For 6 crystals of space group P2/c we calculated the mean nearest-neighbour distance and static permittivity with PBEsol, running VASP, and the results are summarised below.

| crystal | mean nearest-neighbour distance (Å) | static relative permittivity |
|---|---|---|
| LuTaO4 | 1.9665 | 18 |
| VInO4 | 1.8381 | 32 |
| HfTiO4 | 1.9448 | 23 |
| TaInO4 | 1.9673 | 18 |
| NbInO4 | 1.9544 | 20 |
| TaAlO4 | 1.9015 | 19 |

On the whole, the mean nearest-neighbour distance is smaller where the static permittivity is higher. Not every pair fits. HfTiO4 has a static permittivity of 23 and TaAlO4 one of 19, yet the mean nearest-neighbour distance of HfTiO4 (1.9448 Å) is larger than that of TaAlO4 (1.9015 Å). In VInO4 1.8381 Å, NbInO4 1.9544 Å, TaInO4 1.9673 Å, where one element moves down its group, the mean nearest-neighbour distance goes up at every step.